# Bulk modulus, formation energy and maximum zone-centre phonon frequency without LO shift for a set of crystals of space group I4/mmm

This table holds the bulk modulus, formation energy and maximum zone-centre phonon frequency without LO shift that I calculated for 8 crystals of space group I4/mmm. The calculations were done with PET-OMat-S in UPET 0.3.1.

| crystal | bulk modulus (GPa) | formation energy (eV/atom) | max. phonon at Γ, no LO shift (cm⁻¹) |
|---|---|---|---|
| Au5Pd3 | 148.19 | −0.10 | 174 |
| K5Sr2Bi3 | 13.99 | −0.53 | 121 |
| Ti5C2N3 | 251.06 | −1.45 | 621 |
| LaMn4In8 | 164.91 | −0.06 | 231 |
| TiCo2Si2 | 174.07 | −0.61 | 528 |
| Nb2Cr2C3 | 225.04 | −0.09 | 735 |
| TiAl3 | 100.34 | −0.39 | 340 |
| V8Pt | 190.39 | −0.20 | 320 |

- As a rule, the maximum zone-centre phonon frequency without LO shift is higher where the bulk modulus is higher, though not in every case.
- LaMn4In8 and TiAl3 are an exception. LaMn4In8 has the higher bulk modulus (164.91 GPa against 100.34 GPa). Yet its maximum zone-centre phonon frequency without LO shift is lower, at 231 cm⁻¹ against 340 cm⁻¹.
- The highest bulk modulus in the table belongs to Ti5C2N3 (251.06 GPa), the lowest to K5Sr2Bi3 (13.99 GPa).